**Distance to the site's neighbours and change in volume per atom of point defects in crystals that contain tellurium**

This memo covers 10 point defects in crystals that contain tellurium. For each one the table gives the distance to the site's neighbours and change in volume per atom, calculated with optB88-vdW in CP2K.

| crystal | crystal structure | defect | mean distance to neighbours (Å) | change in volume (%) |
|---|---|---|---|---|
| Zr2Hf3Te5S5 | P3m1 | 16.7% Sc | 2.5642 | −0.125 |
| HfWTe3S | P3m1 | Ta-doped, cell of 24 atoms | 2.5259 | −1.385 |
| PdTeSe | P3m1 | C-doped, cell of 27 atoms | 2.0680 | −1.271 |
| WMoTe2Se2 | Pm | 12.5% I | 2.8871 | 3.425 |
| ZnTe | wurtzite | Pb-doped, cell of 36 atoms | 3.0847 | 3.071 |
| W3MoTe2Se6 | Pmm2 | Sb-doped, cell of 24 atoms | 2.7923 | −0.005 |
| WTeSe | P-6m2 | Nb-doped, cell of 24 atoms | 2.8037 | 0.976 |
| Te | P3_221 | As-doped, +1% biaxial strain in the (0001) plane, cell of 27 atoms | 2.8178 | −0.694 |
| ScGe2SbTe5 | P3m1 | 20% Bi | 2.9802 | 2.159 |
| SnPbTeS | R3m | I-doped, cell of 28 atoms | 3.4341 | 0.931 |

No crystal in the table exceeds I-doped SnPbTeS in distance to the site's neighbours (3.4341 Å), and none falls below C-doped PdTeSe (2.0680 Å). Change in volume per atom and distance to the site's neighbours broadly move together. Most crystals with a larger change in volume per atom also have a larger distance to the site's neighbours. One exception is WMoTe2Se2 with 12.5% I: its change in volume per atom is larger than that of I-doped SnPbTeS (3.425 % against 0.931 %), yet its distance to the site's neighbours is smaller (2.8871 Å against 3.4341 Å).